# Tabulated Young's modulus, density and transverse speed of sound for crystals that contain ruthenium

The table that follows gives calculated values of Young's modulus, density and transverse speed of sound for 14 crystals that contain ruthenium. All calculations were run in Quantum ESPRESSO with PBEsol.

```json
[
  {"crystal": "AlCuRu", "structure": "half-Heusler", "Young's modulus (GPa)": 46, "density (g/cm³)": 7.226, "transverse speed of sound (km/s)": 1.5},
  {"crystal": "Li2AlRu", "structure": "F-43m", "Young's modulus (GPa)": 107, "density (g/cm³)": 4.517, "transverse speed of sound (km/s)": 3.0},
  {"crystal": "In2Ru", "structure": "Fddd", "Young's modulus (GPa)": 143, "density (g/cm³)": 10.216, "transverse speed of sound (km/s)": 2.3},
  {"crystal": "Ti2RuMo", "structure": "P4/mmm", "Young's modulus (GPa)": 218, "density (g/cm³)": 8.283, "transverse speed of sound (km/s)": 3.1},
  {"crystal": "CaRu2P2", "structure": "I4/mmm", "Young's modulus (GPa)": 220, "density (g/cm³)": 6.456, "transverse speed of sound (km/s)": 3.8},
  {"crystal": "Ga2CoRu", "structure": "P4/mmm", "Young's modulus (GPa)": 257, "density (g/cm³)": 9.998, "transverse speed of sound (km/s)": 3.1},
  {"crystal": "Al2NiRu", "structure": "P4/mmm", "Young's modulus (GPa)": 276, "density (g/cm³)": 7.090, "transverse speed of sound (km/s)": 3.9},
  {"crystal": "TiAl3Ru4", "structure": "Im-3m", "Young's modulus (GPa)": 279, "density (g/cm³)": 8.256, "transverse speed of sound (km/s)": 3.6},
  {"crystal": "TaRuWMo", "structure": "F-43m", "Young's modulus (GPa)": 321, "density (g/cm³)": 15.150, "transverse speed of sound (km/s)": 2.8},
  {"crystal": "TaGaRu2", "structure": "Heusler", "Young's modulus (GPa)": 334, "density (g/cm³)": 13.105, "transverse speed of sound (km/s)": 3.1},
  {"crystal": "TiNbRu6", "structure": "P4/mmm", "Young's modulus (GPa)": 339, "density (g/cm³)": 11.066, "transverse speed of sound (km/s)": 3.4},
  {"crystal": "TiRu2Si", "structure": "P4/mmm", "Young's modulus (GPa)": 353, "density (g/cm³)": 8.830, "transverse speed of sound (km/s)": 4.0},
  {"crystal": "PtRu", "structure": "P4/mmm", "Young's modulus (GPa)": 434, "density (g/cm³)": 17.442, "transverse speed of sound (km/s)": 3.1},
  {"crystal": "Rh3Ru", "structure": "Cu3Au type", "Young's modulus (GPa)": 473, "density (g/cm³)": 12.625, "transverse speed of sound (km/s)": 3.9}
]
```

Within this set, Rh3Ru shows the highest Young's modulus and AlCuRu the lowest. Broadly speaking, Young's modulus and density move together: the crystals whose Young's modulus is higher mostly show a higher density.

A comparison of Al2NiRu with In2Ru runs the other way. With 276 GPa against 143 GPa, the Young's modulus of Al2NiRu is higher, while its density, 7.090 g/cm³ against 10.216 g/cm³, is lower. Splitting the table, one finds a mean Young's modulus of 177 GPa among the 4 crystals that contain aluminium and of 309 GPa among the others.